The lattice parameter b and volume per atom of crystals of space group P1 that contain sulfur

For 15 crystals of space group P1 that contain sulfur, the table gives the lattice parameter b and volume per atom as SevenNet-l3i5 calculations in SevenNet 0.13.0 yield them. We derive the mean atomic mass from the formula rather than from the calculations.

\begin{tabular}{lrrr}
\hline
crystal & b (Å) & mean atomic mass (u) & volume per atom (Å³) \\
\hline
Al3Ga5Te2Se2S4 & 7.1742 & 61 & 27.07 \\
AlGa3TeSeS2 & 7.1460 & 63 & 26.92 \\
AlAgTeS & 7.2013 & 74 & 26.28 \\
Na4Mg2SeS3 & 7.9068 & 32 & 26.08 \\
Ga2CuAgTe2SeS & 6.0007 & 85 & 25.97 \\
AlGaIn2S6 & 6.8745 & 52 & 25.57 \\
Ca4Zr4S11O & 7.0048 & 45 & 21.84 \\
Zr3HfS8 & 6.2235 & 59 & 20.24 \\
Ca4Zr4S7O5 & 6.8731 & 41 & 19.73 \\
Al2GaInS5O & 7.8995 & 41 & 19.60 \\
Ge2SnS2O4 & 5.9906 & 44 & 18.86 \\
TiGe2S2O4 & 5.9104 & 36 & 18.68 \\
ZrGe2S2O4 & 5.8478 & 41 & 18.42 \\
Ni4SbAsP2S4 & 5.6834 & 52 & 15.28 \\
Hf4SO7 & 5.2721 & 72 & 12.19 \\
\hline
\end{tabular}

Of all entries, Na4Mg2SeS3 shows the largest lattice parameter b (7.9068 Å), while Hf4SO7 shows the smallest (5.2721 Å). As a rule, the crystals with the larger lattice parameter b also show the larger volume per atom. Al2GaInS5O and Ga2CuAgTe2SeS run against this trend: Al2GaInS5O has the larger lattice parameter b (7.8995 Å against 6.0007 Å), yet its volume per atom is smaller, 19.60 Å³ against 25.97 Å³. The lattice parameter b hardly separates Ga2CuAgTe2SeS from TiGe2S2O4, at 6.0007 Å and 5.9104 Å, while the volume per atom does, at 25.97 Å³ and 18.68 Å³. Of the crystals in the table, 5 contain aluminium. Their mean lattice parameter b is 7.2591 Å, against 6.2713 Å for the remainder.